Calculated outward shift of the neighbours, defect formation energy, maximum shift of a host atom and gap between filled and empty levels of point defects in crystals that contain oxygen

Below are calculated outward shift of the neighbours, defect formation energy, maximum shift of a host atom and gap between filled and empty levels for 10 point defects in crystals that contain oxygen. The values come from PBE calculations run in the unnamed code.

```
crystal,crystal structure,defect,mean outward shift of neighbours (Å),defect formation energy (eV),max. shift of a host atom (Å),gap between filled and empty levels (eV)
TiSn3O8,C222,"Ti-on-Sn antisite (site 1 of 2), cell of 36 atoms",-0.08,-4.12,0.09,2.422
MgZn3Cd2O6,Cm,"Cd-on-Zn antisite (site 1 of 3), cell of 36 atoms",0.18,1.01,0.19,0.468
Mg2SiGeO6,R3,"Ge-on-Si antisite, cell of 40 atoms",0.09,2.98,0.11,4.342
GaInO3,R-3,"O vacancy, cell of 39 atoms",-0.04,3.65,0.46,1.264
V2ZnO6,C2,"O vacancy (site 3 of 3), cell of 35 atoms",0.36,3.85,1.13,0.000
ZrTi2Pb3O9,P4mm,"O vacancy (site 1 of 6), cell of 29 atoms",0.02,5.12,0.21,0.733
SiO2,C2,"O vacancy (site 8 of 8), cell of 23 atoms",-0.15,5.45,0.27,4.629
Sc2O3,C2/m,"O vacancy (site 4 of 5), cell of 29 atoms",0.05,5.96,0.06,1.027
Al3InO6,R3,"In vacancy, cell of 39 atoms",0.08,7.27,0.27,0.024
NaTi2BiO6,R3,"Na-on-Ti antisite (6-fold site), cell of 30 atoms",0.27,8.70,0.55,0.000
```

Outward shift of the neighbours and gap between filled and empty levels mostly move in opposite directions in this set. Compare the Ge-on-Si antisite in Mg2SiGeO6 and the O vacancy in ZrTi2Pb3O9: outward shift of the neighbours 0.09 Å and 0.02 Å, gap between filled and empty levels 4.342 eV and 0.733 eV. Despite the larger outward shift of the neighbours, the Ge-on-Si antisite in Mg2SiGeO6 has the larger gap between filled and empty levels.

Charge state: neutral. Reservoir for exchanged atoms: the pure elements.